**Nitrogen-doped crystals compared by density of states near the Fermi level and substitution energy**

Calculations with LDA in VASP 6.6.1 gave the density of states near the Fermi level and substitution energy of the 7 nitrogen-doped crystals in this table.

```
crystal   crystal structure                     defect  DOS within 0.4 eV of the Fermi level (states/eV per atom)  substitution energy (eV)
CsAg4Se3             P4/mmm  N-doped, cell of 32 atoms                                                        0.4                       3.5
Ga3BSbP3               Pmm2  N-doped, cell of 32 atoms                                                        0.2                       0.3
ZrVC2                P4/mmm  N-doped, cell of 32 atoms                                                        0.4                      -2.7
WMoB4                   R3m  N-doped, cell of 24 atoms                                                        0.3                       1.7
HfC               rock salt  N-doped, cell of 32 atoms                                                        0.1                      -2.8
Si3Ge2C               I-4m2  N-doped, cell of 30 atoms                                                        0.2                      -2.5
CuO                P4_2/mmc  N-doped, cell of 32 atoms                                                        0.5                       2.6
```

- The substitution energy ranges from -2.8 eV for N-doped HfC to 3.5 eV for N-doped CsAg4Se3.
- As a tendency, the density of states near the Fermi level is higher where the substitution energy is higher.
- N-doped Ga3BSbP3 breaks this tendency: its substitution energy is higher than that of N-doped ZrVC2 (0.3 eV against -2.7 eV), yet its density of states near the Fermi level is lower (0.2 states/eV per atom against 0.4 states/eV per atom).
- The 3 crystals that contain carbon have a mean substitution energy of -2.7 eV, the others one of 2.0 eV.

All defects are neutral. Their energies refer to atoms exchanged with the pure elements.